Bulk modulus and Poisson's ratio of crystals of space group Cm from calculation

The table lists 13 crystals of space group Cm with their bulk modulus and Poisson's ratio, calculated with MACE-MPA-0 in MACE 0.3.16.

| crystal | bulk modulus (GPa) | Poisson's ratio |
|---|---|---|
| MgBe3O4 | 171.73 | 0.292 |
| Al2Ga4SbPN4 | 62.25 | 0.297 |
| AlGa2As3 | 70.95 | 0.303 |
| Ta5WN3 | 297.56 | 0.336 |
| Zr3NbW2N6 | 270.05 | 0.336 |
| Ca5CdO6 | 79.78 | 0.336 |
| Al4CoPd4 | 134.75 | 0.337 |
| Y2HfSiO7 | 105.92 | 0.346 |
| MgZn2HgO4 | 98.45 | 0.363 |
| Y2ZrHfO7 | 100.70 | 0.371 |
| MgZn3Cd2O6 | 107.24 | 0.371 |
| TiTaNb5N7 | 292.60 | 0.376 |
| NiPd2RuSi8 | 124.59 | 0.431 |

The bulk modulus does not follow the Poisson's ratio in any clear way here. Of the crystals listed, 4 contain nitrogen. Their mean bulk modulus is 230.62 GPa, compared with 110.46 GPa for the others. Among these crystals, Al2Ga4SbPN4 has the lowest bulk modulus, 62.25 GPa, while that of Ta5WN3 is highest, 297.56 GPa. With Poisson's ratios of 0.336 and 0.337, Zr3NbW2N6 and Al4CoPd4 are almost equal in this respect. Their bulk moduli, 270.05 GPa and 134.75 GPa, are not.